Here you will find 12 crystals that contain calcium together with their maximum zone-centre phonon frequency without LO shift and Debye temperature. Every value comes from an r2SCAN calculation run in VASP.

| crystal | structure | max. phonon at Γ, no LO shift (cm⁻¹) | elastic Debye temperature (K) |
|---|---|---|---|
| CaSi2 | P4_132 | 454.6 | 378.90 |
| CaCl2 | Pbcn | 258.0 | 254.24 |
| CaTlF3 | cubic perovskite | 439.6 | 277.97 |
| CaMg2As2 | P-3m1 | 283.6 | 399.35 |
| Ca3PbO | Pm-3m | 294.6 | 364.23 |
| CaB6 | Pm-3m | 1285.4 | 935.93 |
| CaPb3 | Cu3Au type | 149.8 | 149.40 |
| Ca3SnO | Pm-3m | 304.6 | 429.14 |
| CaPt2 | cubic Laves | 221.2 | 280.04 |
| CaSn3 | Cu3Au type | 181.8 | 216.87 |
| CaCl2 | Pnnm | 250.9 | 271.80 |
| Ca3SiSe | Imma | 286.5 | 251.87 |

If you sort by Debye temperature, CaB6 comes out on top with 935.93 K, while CaPb3 sits at the bottom with 149.40 K. On the whole, Debye temperature and maximum zone-centre phonon frequency without LO shift rise together here: a higher Debye temperature usually comes with a higher maximum zone-centre phonon frequency without LO shift. An example that goes the other way: the Debye temperature of CaMg2As2 (399.35 K) is higher than that of CaTlF3 (277.97 K), and still CaMg2As2 has a lower maximum zone-centre phonon frequency without LO shift, 283.6 cm⁻¹ compared with 439.6 cm⁻¹. The same happens with CaPt2 and Ca3SiSe. Although CaPt2 has a higher Debye temperature than Ca3SiSe (280.04 K versus 251.87 K), its maximum zone-centre phonon frequency without LO shift of 221.2 cm⁻¹ is lower than that of Ca3SiSe, which is 286.5 cm⁻¹.